Table of Poisson's ratio, Young's modulus, longitudinal speed of sound and transverse speed of sound for crystals that contain mercury

For 8 crystals that contain mercury, the Poisson's ratio, Young's modulus, longitudinal speed of sound and transverse speed of sound were calculated with r2SCAN+D3(BJ) using the unnamed plane-wave code, and the results are collected below.

\begin{tabular}{lrrrrr}
\hline
crystal & structure & Poisson's ratio & Young's modulus (GPa) & longitudinal speed of sound (km/s) & transverse speed of sound (km/s) \\
\hline
Mg4Hg2Te3Se3 & P3m1 & 0.3664 & 35.73 & 3.48 & 1.6 \\
Zn3Hg3Te2Se3S & P31m & 0.3437 & 51.82 & 3.44 & 1.7 \\
Zn3Hg3TeSe3S2 & P31m & 0.3467 & 53.89 & 3.56 & 1.7 \\
Zn2Hg2TeSe2S & R3m & 0.3499 & 50.63 & 3.47 & 1.7 \\
ZnHgTeSe & R3m & 0.3404 & 49.85 & 3.34 & 1.6 \\
Hg3Sb2S2Cl8 & C2/m & 0.3106 & 28.78 & 2.84 & 1.5 \\
ZnHgSeS & R3m & 0.3536 & 54.25 & 3.67 & 1.7 \\
Hg3BiSbS2Cl8 & Cm & 0.3250 & 29.95 & 2.86 & 1.5 \\
\hline
\end{tabular}

Of all entries, ZnHgSeS has the highest longitudinal speed of sound, at 3.67 km/s, and Hg3Sb2S2Cl8 the lowest longitudinal speed of sound, at 2.84 km/s. Crystals with a higher Poisson's ratio tend to have a higher longitudinal speed of sound as well. Exceptions exist. One is Mg4Hg2Te3Se3, whose Poisson's ratio of 0.3664 is higher than the 0.3467 of Zn3Hg3TeSe3S2, while its longitudinal speed of sound of 3.48 km/s is lower than the 3.56 km/s of Zn3Hg3TeSe3S2. The mean longitudinal speed of sound is 3.50 km/s among the 5 crystals that contain zinc and 3.06 km/s among the rest.